Calculated work function, density of states near the Fermi level and maximum atomic spin moment of films with (0001) faces

This section reports calculated work function, density of states near the Fermi level and maximum atomic spin moment for 7 films with (0001) faces. All values were obtained with r2SCAN as implemented in VASP. The crystal structures used in these calculations had previously been relaxed with PBEsol.

| crystal | crystal structure | film | work function (eV) | DOS within 0.2 eV of the Fermi level (states/eV per atom) | max. spin moment of an atom (μB) |
|---|---|---|---|---|---|
| Ni(0001) | hcp | 18.1 Å | 4.9 | 1.507 | 0.784 |
| Ce2O3(0001) | – | 12 Å, O at the surface | 2.5 | 1.426 | 0.948 |
| GaCo3(0001) | P6_3/mmc | 8.1 Å | 4.9 | 0.828 | 1.811 |
| VAlO3(0001) | R-3 | 9.1 Å | 3.5 | 0.615 | 1.814 |
| CoNi2(0001) | P-3m1 | 18.0 Å | 4.7 | 0.981 | 1.915 |
| Co2Ni(0001) | CdI2 type | 18.0 Å | 5.2 | 0.978 | 1.948 |
| Fe3Ni2(0001) | R-3m | 12.1 Å | 3.6 | 1.029 | 3.207 |

Of the crystals in the table, Co2Ni(0001) has the largest work function at 5.2 eV, and Ce2O3(0001) the smallest at 2.5 eV. The work function and the maximum atomic spin moment do not appear to be related in any systematic way here. The mean work function is 4.9 eV for the 3 crystals that contain cobalt and 3.6 eV for all other crystals in the table.